Defect formation energy and maximum gap near the Fermi level: values for point defects in crystals that contain tin

Listed here are 15 point defects in crystals that contain tin with their defect formation energy and maximum gap near the Fermi level. The values were calculated with PBEsol, using VASP 6.6.1.

| crystal | crystal structure | defect | defect formation energy (eV) | max. gap near the Fermi level (eV) |
|---|---|---|---|---|
| HfGe2SnO8 | Cmm2 | Hf-on-Ge antisite (site 2 of 2), cell of 24 atoms | -5.488 | 2.3 |
| CdHgSnS4 | I-4 | Cd-on-Hg antisite, cell of 35 atoms | -0.861 | 1.0 |
| SiSn3S8 | – | Si-on-Sn antisite (site 1 of 2), sheet, cell of 24 atoms | -0.417 | 1.2 |
| Sn4Se3S5 | Cm | S-on-Se antisite (site 2 of 2), cell of 24 atoms | -0.149 | 0.6 |
| PtSnS4 | Imma | Sn-on-Pt antisite, cell of 24 atoms | -0.094 | 0.7 |
| SnC | wurtzite | O interstitial, cell of 37 atoms | 0.020 | 0.9 |
| TiSnPb2O6 | P4mm | Sn-on-Pb antisite (12-fold site), cell of 30 atoms | 0.249 | 1.3 |
| Ge3Sn3N8 | R-3m | Li interstitial, cell of 29 atoms | 0.847 | 0.5 |
| SnSiO4 | P2 | O vacancy (site 4 of 6), cell of 35 atoms | 2.024 | 2.8 |
| Ge5SnN8 | Pm | Sn interstitial, cell of 29 atoms | 2.678 | 0.8 |
| SnPbB2O6 | R-3 | Pb-on-Sn antisite, cell of 40 atoms | 2.743 | 2.0 |
| Mg2GeSnO6 | R3 | Sn interstitial, cell of 41 atoms | 6.540 | 1.7 |
| Si5SnC6 | P3m1 | Si vacancy (site 3 of 5), cell of 47 atoms | 6.919 | 0.5 |
| Mg2SiSnN4 | I-4 | Sn interstitial, cell of 33 atoms | 7.754 | 0.4 |
| GeSn3O8 | C2/m | Sn vacancy (site 2 of 2), cell of 35 atoms | 11.944 | 1.1 |

The values give no sign of a systematic link between the defect formation energy and the maximum gap near the Fermi level. At one end of the range stands the O vacancy in SnSiO4, with a maximum gap near the Fermi level of 2.8 eV. At the other stands the Sn interstitial in Mg2SiSnN4, with 0.4 eV.